For this comparison I took 11 crystals that contain antimony and calculated their minimum direct gap and mean nearest-neighbour distance with LDA, using SIESTA.

```
crystal,structure,minimum direct gap (eV),mean nearest-neighbour distance (Å)
SrSb2O6,P-31m,2.88,2.0754
CaSb2O6,P-31m,2.59,2.0575
PbSb2O6,P-31m,2.14,2.0827
TiIrSb,half-Heusler,1.75,2.6324
AuW2SbO8,P2,1.35,1.8859
GaBSbAs,R3m,0.95,2.2194
VFeSb,half-Heusler,0.91,2.4667
ScGe2SbS5,P3m1,0.72,2.6005
Mg3Sb2,Pn-3m,0.30,2.8407
GeBiSbS4,R3m,0.15,2.6990
Na6BiSb,P-6m2,0.15,3.0646
```

I see a general tendency for the minimum direct gap to be smaller when the mean nearest-neighbour distance is larger. It is a tendency, not a law. The rule does not hold for SrSb2O6 compared with AuW2SbO8. Its mean nearest-neighbour distance is larger (2.0754 Å versus 1.8859 Å), but its minimum direct gap is larger (2.88 eV versus 1.35 eV). Likewise, TiIrSb has a larger mean nearest-neighbour distance than GaBSbAs (2.6324 Å and 2.2194 Å), while the minimum direct gap of TiIrSb, 1.75 eV, is larger than the 0.95 eV of GaBSbAs. Na6BiSb has the largest mean nearest-neighbour distance here (3.0646 Å), while AuW2SbO8 sits at the other end with 1.8859 Å.